Calculated surface energy and work function for films with (001) faces that contain gold

I ran PBE calculations in VASP 6.6.1 for 10 films with (001) faces that contain gold, and the table collects the resulting surface energy and work function.

\begin{tabular}{lrrrr}
\hline
crystal & crystal structure & film & surface energy (J/m²) & work function (eV) \\
\hline
AuSn4(001) & Ccce & 13.1 Å & 0.45 & 4.226 \\
AuSb2(001) & Pa-3 & 10.2 Å & 0.30 & 4.277 \\
CuAuSn2(001) & Pnnm & 6.6 Å & 0.72 & 4.433 \\
InCuAu(001) & Cmcm & 9.1 Å & 0.76 & 4.464 \\
CuAuSn(001) & I4/mmm & 13.0 Å & 0.60 & 4.479 \\
Cu5Au(001) & P2/m & 19.3 Å & 1.38 & 4.747 \\
AgAu4(001) & Immm & 14.7 Å & 0.85 & 4.926 \\
Au(001) & fcc & 12.5 Å & 0.87 & 5.032 \\
CuAu4(001) & C2/m & 11.7 Å & 0.73 & 5.033 \\
Au2Pd(001) & I4/mmm & 6.0 Å & 0.94 & 5.175 \\
\hline
\end{tabular}

In most cases, a crystal whose work function is larger also has a surface energy that is higher. CuAu4(001) goes against this. Its work function is larger than that of Cu5Au(001) (5.033 eV against 4.747 eV), yet its surface energy is lower (0.73 J/m² against 1.38 J/m²). The largest work function in the table belongs to Au2Pd(001) (5.175 eV), and the smallest to AuSn4(001) (4.226 eV). The mean work function is 4.379 eV for the 3 crystals that contain tin and 4.808 eV for all the others.